**The layer spacing, energy above the bulk, mean nearest-neighbour distance and minimum direct gap of sheets that contain platinum**

The following table gives calculated layer spacing, energy above the bulk, mean nearest-neighbour distance and minimum direct gap for 10 sheets that contain platinum. The calculations used PBE+D3(BJ) as implemented in GPAW.

| crystal | form | layer spacing (Å) | energy above the bulk (J/m²) | mean nearest-neighbour distance (Å) | minimum direct gap (eV) |
|---|---|---|---|---|---|
| PtO2 | 2 layers | 4.2214 | 0.49 | 2.04 | 2.0 |
| HfPt2S6 | 2 layers | 5.7782 | 0.39 | 2.42 | 1.3 |
| PtPBr | 5 layers | 5.9875 | 0.41 | 2.48 | 1.2 |
| Zr2PtSnS8 | 2 layers | 5.6316 | 0.35 | 2.47 | 1.2 |
| PtS2 | 3 layers | 4.7268 | 0.62 | 2.39 | 1.1 |
| PtSn2Se4S2 | 2 layers | 5.7495 | 0.41 | 2.55 | 0.9 |
| Pt2SnSe5S | 2 layers | 5.4052 | 0.53 | 2.50 | 0.9 |
| HfPtSe3S | 4 layers | 5.9068 | 0.51 | 2.52 | 0.8 |
| Tl2Pt4Bi3I3 | 2 layers | 5.9119 | 0.59 | 2.76 | 0.7 |
| Pt3SeS5 | 2 layers | 4.8336 | 0.63 | 2.41 | 0.7 |

Among the crystals listed, PtPBr has the largest layer spacing, at 5.9875 Å, and PtO2 the smallest layer spacing, at 4.2214 Å. A larger layer spacing tends to go with a larger mean nearest-neighbour distance, although not in every case. Take HfPt2S6 and Pt2SnSe5S. The layer spacing of HfPt2S6 is larger, 5.7782 Å against 5.4052 Å, but its mean nearest-neighbour distance, 2.42 Å, is smaller than that of Pt2SnSe5S, 2.50 Å.